The values in the table are computed ones: the formation energy, volume per atom and density of 12 crystals that contain antimony, from PBEsol runs in GPAW. The mean atomic mass is not a calculated property here. It is taken straight from the composition given by the formula.

| crystal | structure | mean atomic mass (u) | formation energy (eV/atom) | volume per atom (Å³) | density (g/cm³) |
|---|---|---|---|---|---|
| WSb2 | Pnnm | 142 | 0.353 | 22.431 | 10.546 |
| Ga3In3Sb4As2 | Cm | 99 | -0.119 | 29.304 | 5.622 |
| SbTeSe | C2/m | 109 | -0.123 | 31.216 | 5.822 |
| AlGa4Sb5 | I-4 | 91 | -0.132 | 28.663 | 5.299 |
| CsMnSb | P4/nmm | 103 | -0.155 | 31.597 | 5.423 |
| Sb4Te3Se2S | C2/m | 106 | -0.178 | 28.130 | 6.256 |
| CuPtSb2 | P-3m1 | 126 | -0.269 | 19.832 | 10.511 |
| Li2AgSb | Heusler | 61 | -0.406 | 17.009 | 5.943 |
| TiFeSb | half-Heusler | 75 | -0.424 | 16.893 | 7.388 |
| K4AgAuSb2 | C2/m | 88 | -0.434 | 32.656 | 4.479 |
| GaPt2Sb | Pmn2_1 | 145 | -0.529 | 17.690 | 13.649 |
| Ca2Mg3CdSb4 | Cm | 75 | -0.663 | 27.660 | 4.518 |

Most crystals with a larger volume per atom show a lower density, but this holds as a tendency rather than a rule. An example that breaks the trend is SbTeSe, which has a larger volume per atom than Ca2Mg3CdSb4 (31.216 Å³ and 27.660 Å³) but a density that is higher (5.822 g/cm³ and 4.518 g/cm³). It can seem odd that SbTeSe is denser than Ca2Mg3CdSb4 while having the larger volume per atom. The explanation is the mean atomic mass, 109 u for SbTeSe against 75 u for Ca2Mg3CdSb4. K4AgAuSb2 has the largest volume per atom in the table, at 32.656 Å³, and TiFeSb has the smallest volume per atom, at 16.893 Å³.

Calculations of this kind do not tell us whether all of these crystals can actually be made. Some of them exist only on paper.